### Calculated elastic constant C12 and volume per atom of crystals of the Cu3Au type

Using SIESTA, the elastic constant C12 and volume per atom of 11 crystals of the Cu3Au type were calculated with vdW-DF-cx. The results are set out in the table below.

| crystal | C12 (GPa) | volume per atom (Å³) |
|---|---|---|
| TaIr3 | 250 | 14.8 |
| NbIr3 | 243 | 14.7 |
| HfIr3 | 239 | 15.2 |
| TaRh3 | 214 | 14.4 |
| Fe3Pt | 165 | 12.4 |
| YPt3 | 158 | 16.9 |
| YPb3 | 52 | 28.3 |
| ScGa3 | 52 | 17.1 |
| ScIn3 | 45 | 22.5 |
| YIn3 | 43 | 24.1 |
| ScAl3 | 43 | 17.2 |

The volume per atom ranges from 12.4 Å³ for Fe3Pt to 28.3 Å³ for YPb3. There is a tendency for volume per atom and elastic constant C12 to run in opposite directions: a larger volume per atom generally comes with a lower elastic constant C12. Compare TaIr3 with Fe3Pt. The volume per atom of TaIr3 is 14.8 Å³, that of Fe3Pt 12.4 Å³, and yet the elastic constant C12 of TaIr3 (250 GPa) is higher than that of Fe3Pt (165 GPa). YPb3 and ScAl3 also run against the tendency. Although the volume per atom of YPb3 is larger (28.3 Å³, compared with 17.2 Å³ for ScAl3), its elastic constant C12 is higher, at 52 GPa as opposed to 43 GPa. Compare YPt3 and ScGa3. Their volume per atom is almost equal, at 16.9 Å³ and 17.1 Å³, whereas the elastic constant C12 is 158 GPa for the one and 52 GPa for the other.